For 10 crystals that contain lead, we report the densities of states near the Fermi level as obtained from calculations with PBEsol, run in the unnamed code. The mean atomic mass is included for reference and comes from the formula, not from the calculations.

```
crystal              mean atomic mass (u)  DOS within 0.2 eV of the Fermi level (states/eV per atom)
V3Mn3Pb2 (Pm)                        91.5                                                       0.83
RhPb (NiAs type)                    155.1                                                       0.39
ZnAu2Sn2Pb (R3m)                    150.7                                                       0.38
Ge4Sn5Pb (R3m)                      109.1                                                       0.14
Si5Pb3 (Pmm2)                        95.3                                                       0.28
In4Sn3Pb (I-42m)                    127.8                                                       0.52
SnPbSeO2 (I4mm)                      87.4                                                       0.41
Au4SiPbSb2P2 (Amm2)                 132.9                                                       0.34
Ga4Sn3Pb (I-42m)                    105.3                                                       0.49
CuPb3Te2Se2 (Pm)                    137.3                                                       0.56
```

The density of states near the Fermi level is highest for V3Mn3Pb2, with 0.83 states/eV per atom, and lowest for Ge4Sn5Pb, with 0.14 states/eV per atom. There is no evident connection between the mean atomic mass and the density of states near the Fermi level of the crystals listed here.